# Band gap on the k-point mesh and maximum atomic spin moment for a set of crystals that contain sulfur

For 12 crystals that contain sulfur, the band gap on the k-point mesh and maximum atomic spin moment were calculated in VASP 6.6.1 at the r2SCAN level and are listed below. Prior to the calculations, each structure was relaxed with PBE+U. Gaps under 0.1 eV are given as zero.

| crystal | structure | gap on the k-point mesh (eV) | max. spin moment of an atom (μB) |
|---|---|---|---|
| NaV3S2O14 | R32 | 1.9 | 0.00 |
| K2CoS2O6 | C2/m | 1.8 | 2.72 |
| CoS2O5 | C2/c | 1.7 | 2.73 |
| Ba2CoSO6 | C2 | 1.3 | 2.62 |
| ZnFeS3O8 | C2 | 0.8 | 3.67 |
| RbVS2O8 | C2/m | 0.8 | 1.84 |
| CoSO4F | C2/c | 0.8 | 3.11 |
| Sr2VSO6 | P-1 | 0.6 | 1.83 |
| KNiSO4 | C2/m | 0.5 | 1.77 |
| Fe2S2O9 | Fdd2 | 0.0 | 3.09 |
| V2SO6 | P4_2/mnm | 0.0 | 1.18 |
| Mn2FeSO7 | Cm | 0.0 | 4.27 |

No clear relation between maximum atomic spin moment and band gap on the k-point mesh shows up in this table. For CoSO4F and Fe2S2O9, maximum atomic spin moment is almost identical at 3.11 μB and 3.09 μB, whereas band gap on the k-point mesh differs clearly, at 0.8 eV and 0.0 eV. For the 4 entries that contain cobalt, the mean band gap on the k-point mesh comes to 1.4 eV. For the rest it is 0.6 eV. As a caveat, a calculation of this type cannot confirm that all of these crystals can be made. Some are known only on paper.